Ionisation energy, mean nearest-neighbour distance and minimum direct gap of films with (010) faces

The table below lists the ionisation energy, mean nearest-neighbour distance and minimum direct gap of 17 films with (010) faces, calculated with PBEsol in GPAW 26.7.0.

| crystal | crystal structure | film | ionisation energy (eV) | mean nearest-neighbour distance (Å) | minimum direct gap (eV) |
|---|---|---|---|---|---|
| HfSnO4(010) | P2_1/c | 7.2 Å | 7.746 | 2.005 | 2.348 |
| GeSnO4(010) | – | 7 Å, O at the surface | 7.461 | 1.883 | 1.153 |
| ZrHfO4(010) | Pc | 15.1 Å | 7.093 | 2.060 | 3.540 |
| TlBiCl4(010) | Cmmm | 5.1 Å | 6.556 | 2.769 | 2.357 |
| LiC(010) | Immm | 21.7 Å | 6.214 | 1.721 | 2.659 |
| TiO2(010) | P2_1/c | 7.3 Å | 5.720 | 1.837 | 1.913 |
| Ta2O5(010) | Pmmn | 6.5 Å | 5.649 | 1.928 | 2.897 |
| Al3As2P(010) | Imm2 | 17.9 Å | 5.443 | 2.398 | 1.420 |
| AlGa4As5(010) | Cm | 4.0 Å | 5.340 | 2.408 | 1.739 |
| Pb2O3(010) | Cmcm | 22.2 Å | 5.273 | 2.229 | 1.192 |
| In4AsP3(010) | Cm | 10.5 Å | 5.225 | 2.533 | 1.189 |
| AlGaInAs3(010) | Cm | 6.2 Å | 5.121 | 2.482 | 0.802 |
| Rb2CaHfSe4(010) | C2/m | 4.0 Å | 5.057 | 2.806 | 2.477 |
| Ge2TeS(010) | Cm | 11.9 Å | 4.803 | 2.540 | 0.758 |
| NaLiY2Se4(010) | C2/m | 6.1 Å | 4.439 | 2.734 | 1.159 |
| GePbSeS(010) | Pmn2_1 | 11.5 Å | 3.622 | 2.615 | 0.757 |
| BaGa2As2(010) | P2_1/c | 19.7 Å | 3.546 | 2.615 | 0.886 |

The ionisation energy and the mean nearest-neighbour distance broadly move in opposite directions. A crystal with a higher ionisation energy will usually have a smaller mean nearest-neighbour distance, though not always. TlBiCl4(010) and Pb2O3(010) go against this tendency. The ionisation energy is higher for TlBiCl4(010) (6.556 eV) than for Pb2O3(010) (5.273 eV), whereas the mean nearest-neighbour distance of TlBiCl4(010), 2.769 Å, is larger than that of Pb2O3(010), 2.229 Å. Comparing HfSnO4(010) with LiC(010) gives another counter-example: the ionisation energy of HfSnO4(010) is 7.746 eV and that of LiC(010) is 6.214 eV, so HfSnO4(010) has the higher ionisation energy, but its mean nearest-neighbour distance is larger, at 2.005 Å against 1.721 Å. At the top of the range for mean nearest-neighbour distance is Rb2CaHfSe4(010), with 2.806 Å. At the bottom is LiC(010), with 1.721 Å.